The values in the table were obtained from LDA calculations in VASP and cover the ionisation energy, electron affinity and minimum direct gap of 9 films that contain zirconium. The crystal structures had been relaxed beforehand with PBEsol.

| crystal | crystal structure | film | ionisation energy (eV) | electron affinity (eV) | minimum direct gap (eV) |
|---|---|---|---|---|---|
| Ba2ZrO4(001) | I4/mmm | 20.2 Å | 4.15 | 1.2 | 3.082 |
| BaCaZr2O6(100) | Imm2 | 11.7 Å | 5.81 | 2.0 | 3.882 |
| ZrO2(100) | P4_2/nmc | 7.2 Å | 6.20 | 2.8 | 3.440 |
| ZrSiC2(11-20) | R3m | 8.2 Å | 3.99 | 3.3 | 0.808 |
| ZrSeO(001) | P2_13 | 11.6 Å | 4.74 | 3.4 | 1.510 |
| ZrSiO4(001) | I4_1/a | 5.2 Å | 7.71 | 3.6 | 4.149 |
| ZrHfO4(010) | Pc | 15.7 Å | 7.61 | 4.0 | 3.625 |
| ZrInAgTe3(010) | P2_1/m | 4.1 Å | 5.57 | 4.6 | 0.992 |
| ZrTiO4(100) | C2/m | 12.1 Å | 7.70 | 4.7 | 3.049 |

In this set, the minimum direct gap was largest for ZrSiO4(001), with 4.149 eV, and smallest for ZrSiC2(11-20), with 0.808 eV. The ionisation energy and the minimum direct gap mostly rose together: crystals with a higher ionisation energy generally showed a larger minimum direct gap. Comparing ZrTiO4(100) with BaCaZr2O6(100) went against the tendency: the ionisation energy of ZrTiO4(100) was higher (7.70 eV against 5.81 eV), yet its minimum direct gap was smaller (3.049 eV against 3.882 eV).